The table lists the lattice parameter a and density of states near the Fermi level of 7 crystals of space group F-43m that contain silver, all calculated with PBE in SIESTA.

| crystal | a (Å) | DOS within 0.2 eV of the Fermi level (states/eV per atom) |
|---|---|---|
| NiCu2Ag | 5.94 | 0.5 |
| AlNiCuAg | 6.03 | 0.4 |
| AlAgRhRu | 6.21 | 1.2 |
| ZnGaAgPt | 6.33 | 0.3 |
| Li2AlAg | 6.34 | 0.3 |
| CaLiAlAg | 6.87 | 0.6 |
| LuYAgOs | 6.92 | 0.5 |

The largest lattice parameter a belongs to LuYAgOs (6.92 Å) and the smallest to NiCu2Ag (5.94 Å). In this table, the density of states near the Fermi level and the lattice parameter a show no clear relation to each other.